I computed the volume per atom, density and minimum direct gap of 15 crystals that contain gallium at the r2SCAN+D3(BJ) level with GPAW 26.7.0, and the table below summarizes the values. The column with the mean atomic mass is determined by the formula of each crystal rather than by the calculations.

```
crystal    structure  volume per atom (Å³)  mean atomic mass (u)  density (g/cm³)  minimum direct gap (eV)
GaN        rock salt                  9.36                    42              7.4                     3.35
GaInTe2         P3m1                 32.82                   110              5.6                     0.74
GaP             R-3m                 20.36                    50              4.1                     1.61
GaAlAs2        P-4m2                 22.61                    62              4.5                     1.70
ZnGa2S4        I-42m                 20.45                    48              3.9                     2.52
Ga2HgTe4         I-4                 31.83                   121              6.3                     1.22
Ga3As2P         Imm2                 21.78                    65              5.0                     1.48
GaInAs2          R3m                 25.26                    84              5.5                     0.20
Ga3SbAs2       I-4m2                 24.40                    80              5.5                     0.59
Ga2TlP3        I-4m2                 22.32                    73              5.4                     1.02
GaSe          P6_3mc                 24.50                    74              5.0                     1.47
Ga4Te3Se          Pm                 28.88                    93              5.3                     0.89
GaTe             R3m                 30.21                    99              5.4                     1.14
NbGaSe2S2         Pm                 22.51                    64              4.7                     0.22
GaS              R3m                 21.63                    51              3.9                     2.21
```

- The volume per atom ranges from 9.36 Å³ for GaN to 32.82 Å³ for GaInTe2.
- Crystals with a higher mean atomic mass tend to have a larger volume per atom as well, although the trend is not without exceptions.
- For Ga3As2P and GaAlAs2, the trend is reversed: Ga3As2P has the higher mean atomic mass of the two (65 u and 62 u), but the volume per atom of Ga3As2P (21.78 Å³) is smaller than that of GaAlAs2 (22.61 Å³).
- The mean volume per atom is 30.93 Å³ among the 4 crystals that contain tellurium and 21.38 Å³ among the others.